Mean nearest-neighbour distance and surface energy: calculated values for films with (100) faces that contain oxygen

For 9 films with (100) faces that contain oxygen, the mean nearest-neighbour distance and surface energy were calculated with PET-OMat-S in UPET. The results are listed in the table below.

```
crystal      crystal structure    film  mean nearest-neighbour distance (Å)  surface energy (J/m²)
SiGeO4(100)               P2_1  13.2 Å                                 1.63                  1.489
Al2O3(100)                C2/m  11.6 Å                                 1.80                  0.622
TiWO5(100)              Pmn2_1   3.8 Å                                 1.82                  0.430
HfTiO4(100)            P-42_1m   4.8 Å                                 1.87                  0.824
TiRuO4(100)               Cmmm  12.9 Å                                 1.92                  0.889
HfSnO4(100)               Cmmm  10.3 Å                                 2.04                  0.982
HfNbO4(100)               Pmmn   5.4 Å                                 2.07                  1.292
CsCuO(100)                Cmcm   5.9 Å                                 2.19                  0.181
YOF(100)                P4/nmm   5.7 Å                                 2.25                  1.078
```

Knowing the surface energy of a crystal in this table does not allow a useful estimate of its mean nearest-neighbour distance. No crystal in the table exceeds the mean nearest-neighbour distance of YOF(100), which is 2.25 Å, and none falls below that of SiGeO4(100), which is 1.63 Å.